Calculated density of states near the Fermi level and outward shift of the neighbours for point defects in crystals that contain carbon

Here are the density of states near the Fermi level and outward shift of the neighbours for 7 point defects in crystals that contain carbon. All values were calculated with GFN1-xTB, using tblite 0.8.0.

```
crystal	crystal structure	defect	DOS within 0.4 eV of the Fermi level (states/eV per atom)	mean outward shift of neighbours (Å)
TaSi3C4	P3m1	C-on-Si antisite (site 1 of 3), cell of 32 atoms	0.326	-0.27
NbSi3C4	P3m1	Si-on-Nb antisite, cell of 32 atoms	0.317	-0.23
Ge3C	R3m	C vacancy, cell of 27 atoms	0.244	-0.20
Si3Ge3SnC	Pmm2	Ge-on-Sn antisite, cell of 32 atoms	0.131	-0.14
Si4Ge3C	P-43m	Si-on-Ge antisite, cell of 32 atoms	0.165	-0.04
Si3Ge2SnC2	P3m1	Si-on-Ge antisite (3-fold site), cell of 32 atoms	0.106	-0.01
SiGe4C5	Cm	Si-on-C antisite (site 1 of 5), cell of 30 atoms	0.014	0.26
```

- The density of states near the Fermi level and the outward shift of the neighbours mostly move in opposite directions here: when the density of states near the Fermi level is higher, the outward shift of the neighbours tends to be smaller.
- The Si-on-Ge antisite in Si4Ge3C and the Ge-on-Sn antisite in Si3Ge3SnC go against this. The density of states near the Fermi level of the Si-on-Ge antisite in Si4Ge3C is higher (0.165 states/eV per atom against 0.131 states/eV per atom), but its outward shift of the neighbours is larger than that of the Ge-on-Sn antisite in Si3Ge3SnC (−0.04 Å against −0.14 Å).
- The C-on-Si antisite in TaSi3C4 has the highest density of states near the Fermi level in the table, 0.326 states/eV per atom, and the Si-on-C antisite in SiGe4C5 the lowest, 0.014 states/eV per atom.